For 8 crystals of the CsCl type, the mean nearest-neighbour distance and formation energy were computed at the PBEsol level with VASP. The values are given in the table.

\begin{tabular}{lrr}
\hline
crystal & mean nearest-neighbour distance (Å) & formation energy (eV/atom) \\
\hline
TiCd & 2.86 & 0.0476 \\
CoPd & 2.56 & 0.2092 \\
InRh & 2.76 & -0.4252 \\
ZnAg & 2.70 & -0.0619 \\
LaTe & 3.35 & -1.5136 \\
CoW & 2.57 & 0.3034 \\
LiMg & 2.96 & -0.0652 \\
CuIr & 2.55 & 0.3176 \\
\hline
\end{tabular}

- In general, a larger mean nearest-neighbour distance went together with a lower formation energy, although not in every case.
- Against this tendency, the mean nearest-neighbour distance of TiCd (2.86 Å) exceeded that of InRh (2.76 Å), while the formation energy of TiCd, at 0.0476 eV/atom, was higher than that of InRh, at −0.4252 eV/atom.
- The mean nearest-neighbour distance ranged from 2.55 Å for CuIr to 3.35 Å for LaTe.